We report the density, formation energy and mean nearest-neighbour distance of 7 crystals with the rock-salt structure, calculated at the PET-OMat-S level with UPET 0.3.1.

| crystal | density (g/cm³) | formation energy (eV/atom) | mean nearest-neighbour distance (Å) |
|---|---|---|---|
| SnAs | 6.6 | -0.0528 | 2.90 |
| VH | 5.6 | -0.1736 | 1.97 |
| InAu | 10.8 | -0.1896 | 2.88 |
| ZrGe | 6.6 | -0.7515 | 2.74 |
| ScSb | 5.4 | -0.9314 | 2.95 |
| HfC | 12.6 | -1.0062 | 2.32 |
| TiN | 5.3 | -1.7827 | 2.13 |

Within this set, the formation energy shows no evident dependence on the mean nearest-neighbour distance. Across the table, the mean nearest-neighbour distance spans from 1.97 Å in VH up to 2.95 Å in ScSb.